**Films with (110) faces: minimum direct gap, electron affinity and ionisation energy**

For 12 films with (110) faces, the table gives the minimum direct gap, electron affinity and ionisation energy. The calculations used HSEsol as implemented in VASP 6.6.1. We took the structures from earlier relaxations with PBEsol.

| crystal | crystal structure | film | minimum direct gap (eV) | electron affinity (eV) | ionisation energy (eV) |
|---|---|---|---|---|---|
| ScAlN2(110) | P4/mmm | 8.6 Å | 2.552 | 1.77 | 4.32 |
| BaTe(110) | rock salt | 9.8 Å | 2.423 | 2.37 | 4.55 |
| SrTe(110) | rock salt | 9.4 Å | 2.577 | 2.38 | 4.78 |
| In3As2P(110) | C222_1 | 5.7 Å | 1.702 | 3.44 | 5.12 |
| InAs(110) | zinc blende | 12.9 Å | 1.190 | 4.11 | 5.30 |
| Hg2TeSe(110) | Pmc2_1 | 11.6 Å | 0.917 | 4.66 | 5.58 |
| InP(110) | zinc blende | 10.4 Å | 1.846 | 4.05 | 5.65 |
| MgSiAs2(110) | I-42d | 4.2 Å | 1.845 | 4.10 | 5.81 |
| GaCuSe2(110) | I-42d | 7.9 Å | 2.076 | 3.86 | 5.94 |
| NaI(110) | rock salt | 4.5 Å | 4.437 | 2.11 | 6.55 |
| Li3ICl2(110) | I4/mmm | 13.7 Å | 5.873 | 1.26 | 6.91 |
| HfTiO4(110) | I4_1md | 7.1 Å | 4.237 | 4.59 | 8.77 |

The largest electron affinity in the table is that of Hg2TeSe(110), 4.66 eV. The smallest is that of Li3ICl2(110), 1.26 eV. The minimum direct gap tends to be smaller in crystals whose electron affinity is larger.

The tendency does not hold for HfTiO4(110) and In3As2P(110). Although the electron affinity of HfTiO4(110) is larger (4.59 eV against 3.44 eV), its minimum direct gap is larger (4.237 eV against 1.702 eV). Hg2TeSe(110) and HfTiO4(110) are close in electron affinity (4.66 eV, 4.59 eV) but not in minimum direct gap (0.917 eV, 4.237 eV).